**Distance to the site's neighbours and density of states near the Fermi level of point defects in crystals that contain oxygen**

I calculated the distance to the site's neighbours and density of states near the Fermi level of 16 point defects in crystals that contain oxygen with r2SCAN, using VASP, and collect the results in the table below.

```
crystal    crystal structure                      defect  mean distance to neighbours (Å)  DOS within 0.4 eV of the Fermi level (states/eV per atom)
ReW2O9                  Cmmm  Ta-doped, cell of 24 atoms                            1.963                                                      0.078
Ba2ZrTaO6             P4/mmm   K-doped, cell of 30 atoms                            2.958                                                      0.159
Cu3Sn4O12               Im-3                    12.5% Ge                            1.931                                                      0.229
TaIrO4                Pmn2_1                      25% Sb                            2.232                                                      0.266
BaCuO2                  Cmcm                     12.5% N                            1.842                                                      0.294
LiNiO2              I4_1/amd  Zn-doped, cell of 32 atoms                            2.026                                                      0.296
Ti4O5                   I4/m                      25% Cd                            2.271                                                      0.341
Fe2O3                   R-3c                     8.33% P                            2.237                                                      0.344
SnO                        –                25% N, sheet                            2.187                                                      0.418
Ir3RuO8                 C2/m                     12.5% N                            1.933                                                      0.419
CoPtO2                  R-3m  Se-doped, cell of 28 atoms                            2.023                                                      0.422
CuO                 P4_2/mmc                       25% N                            1.897                                                      0.436
InAuO2                  R-3m                       25% N                            2.141                                                      0.458
RuO2                P4_2/mnm  Nb-doped, cell of 24 atoms                            1.985                                                      0.586
ZrTi2O                  Cmmm                     12.5% W                            3.059                                                      0.689
CsO2                  I4/mmm   K-doped, cell of 24 atoms                            2.923                                                      1.458
```

At 1.458 states/eV per atom, the density of states near the Fermi level of K-doped CsO2 is the highest in the table. The lowest density of states near the Fermi level, 0.078 states/eV per atom, belongs to Ta-doped ReW2O9. The densities of states near the Fermi level and distances to the site's neighbours in the table do not vary together in any evident manner. A similar distance to the site's neighbours does not imply a similar density of states near the Fermi level here. The distance to the site's neighbours of K-doped Ba2ZrTaO6 is 2.958 Å and that of K-doped CsO2 is 2.923 Å, but their densities of states near the Fermi level are 0.159 states/eV per atom and 1.458 states/eV per atom.